Calculated band gaps of crystals that contain antimony

Below we give the band gaps for 6 crystals that contain antimony, as calculated with LDA (VWN) in FLEUR. Before computing these values, we optimize the structures with r2SCAN+D3(BJ). We obtain the mean atomic mass from the chemical formula, not from the calculations.

| crystal | structure | mean atomic mass (u) | band gap (eV) |
|---|---|---|---|
| InSbTe3 | P2/m | 124 | 0.000 |
| ScSbTe2Se | R3m | 100 | 0.828 |
| Sb2Te2Se | R3m | 116 | 0.378 |
| Sb2TeSe2 | R3m | 106 | 0.433 |
| BiSbTe3 | P3m1 | 143 | 0.194 |
| BiSbTe3 | R3m | 143 | 0.206 |

Of all entries, ScSbTe2Se shows the largest band gap, at 0.828 eV, while InSbTe3 shows the smallest band gap, at 0.000 eV. The band gap and the mean atomic mass run in opposite directions: where the band gap is larger, the mean atomic mass is usually lower. Compared with InSbTe3, BiSbTe3 (R3m) has a larger band gap (0.206 eV against 0.000 eV), yet a higher mean atomic mass (143 u against 124 u), contrary to the trend. We split the table into the 3 crystals that contain selenium and the others. Their mean band gap is 0.546 eV and 0.133 eV, respectively.